**Calculated values for crystals of space group P2, longitudinal speed of sound, formation energy and Young's modulus**

Using MACE-MPA-0 in MACE 0.3.16, we computed the longitudinal speed of sound, formation energy and Young's modulus of 13 crystals of space group P2. The table summarizes what came out. Unlike the other columns, the mean atomic mass needs no calculation, since the formula alone determines it.

| crystal | longitudinal speed of sound (km/s) | formation energy (eV/atom) | Young's modulus (GPa) | mean atomic mass (u) |
|---|---|---|---|---|
| TiSiO4 | 4.42 | −3.0584 | 45.5 | 23.3 |
| Li6BiSbO8 | 5.43 | −1.8386 | 121.8 | 31.3 |
| Hf2TiSnO8 | 5.84 | −3.0752 | 127.8 | 54.3 |
| LuScTaNbO8 | 5.80 | −3.3279 | 160.5 | 51.8 |
| ZrHfNb2O8 | 6.49 | −3.0527 | 165.1 | 48.6 |
| Dy2TaNbO8 | 5.41 | −3.3716 | 168.6 | 60.6 |
| MgZrTa2O8 | 5.89 | −3.1625 | 171.7 | 50.5 |
| Co4NiCu3 | 5.68 | 0.1067 | 215.0 | 60.6 |
| ZrHfMoSi6 | 7.02 | −0.4375 | 252.2 | 59.4 |
| ZrTaSi4 | 7.01 | −0.4790 | 282.4 | 64.1 |
| ZrTiMoSi6 | 8.19 | −0.4894 | 285.7 | 44.8 |
| HfTiTaSi6 | 7.02 | −0.4763 | 296.0 | 64.0 |
| ZrTiV4Si12 | 8.62 | −0.4712 | 304.5 | 37.8 |

- Of the crystals listed, ZrTiV4Si12 has the highest longitudinal speed of sound (8.62 km/s) and TiSiO4 has the lowest longitudinal speed of sound (4.42 km/s).
- The table shows a positive tendency between Young's modulus and longitudinal speed of sound. A higher Young's modulus mostly comes with a higher longitudinal speed of sound.
- Dy2TaNbO8 and Hf2TiSnO8 go against this tendency. The Young's modulus of Dy2TaNbO8 (168.6 GPa) is higher than that of Hf2TiSnO8 (127.8 GPa), yet its longitudinal speed of sound (5.41 km/s) is lower than the longitudinal speed of sound of Hf2TiSnO8 (5.84 km/s).
- A second exception is Co4NiCu3, which has a higher Young's modulus than ZrHfNb2O8 (215.0 GPa against 165.1 GPa), yet its longitudinal speed of sound is lower than that of ZrHfNb2O8 (5.68 km/s against 6.49 km/s).
- Averaged over the 7 crystals that contain oxygen, the longitudinal speed of sound is 5.61 km/s, compared with 7.26 km/s for the remaining crystals.

These results do not establish that each crystal can be made. Some of them exist only as calculated structures.